**Densities of states near the Fermi level of crystals of three elements**

Below are 10 crystals of three elements with their densities of states near the Fermi level, calculated with PBEsol using FLEUR. All structures had been relaxed with r2SCAN before these calculations. Unlike the other columns, the mean atomic mass needs no calculation. The formula gives it.

| crystal | structure | mean atomic mass (u) | DOS within 0.2 eV of the Fermi level (states/eV per atom) |
|---|---|---|---|
| NbCo6W | P4/mmm | 79 | 0.96 |
| TiAlPt2 | P4/mmm | 116 | 0.75 |
| Al3RhRu2 | P4/mmm | 64 | 0.61 |
| NiAuSn4 | P4/mmm | 122 | 0.42 |
| Nb2Co3Mo | R-3m | 76 | 1.19 |
| Ti2AlN | R3m | 34 | 0.47 |
| LaZrAl8 | C2/m | 45 | 0.55 |
| Mg2TlCd | F-43m | 91 | 0.47 |
| HfRu2Si2 | I4/mmm | 87 | 0.35 |
| In2TeSe | R-3m | 109 | 0.49 |

The mean atomic mass and the density of states near the Fermi level show no clear relation in this table. Of all entries, Nb2Co3Mo has the highest density of states near the Fermi level (1.19 states/eV per atom) and HfRu2Si2 the lowest density of states near the Fermi level (0.35 states/eV per atom).